Below are elastic constant C33, transverse speed of sound, elastic constant C44 and Poisson's ratio of 9 crystals of two elements. All values were calculated in MACE with MACE-MPA-0.

```
crystal          C33 (GPa)  transverse speed of sound (km/s)  C44 (GPa)  Poisson's ratio
HfB2 (P6/mmm)          421                               4.5     267.84           0.1410
Rh8Mo (I4/mmm)         418                               3.5     179.94           0.2774
CrSi2 (P6_222)         425                               5.2     144.71           0.2247
LiNi8 (I4/mmm)         226                               3.1     113.62           0.3003
NbAu (P4/nmm)          138                               1.6      46.74           0.3841
TiAg3 (P4/mmm)         120                               1.7      44.72           0.3709
Al2Pd (P-62m)          120                               2.7      40.36           0.3454
Co2Te3 (R-3)            94                               2.1      36.20           0.2810
WAs2 (P6_3/mmc)        300                               1.9      12.42           0.3690
```

On the whole, the Poisson's ratio is lower where the transverse speed of sound is higher. Compared with HfB2, CrSi2 has the higher transverse speed of sound (5.2 km/s against 4.5 km/s), yet its Poisson's ratio of 0.2247 is higher than the 0.1410 of HfB2. At 5.2 km/s, the transverse speed of sound of CrSi2 is the highest transverse speed of sound in the table. At 1.6 km/s, that of NbAu is the lowest transverse speed of sound.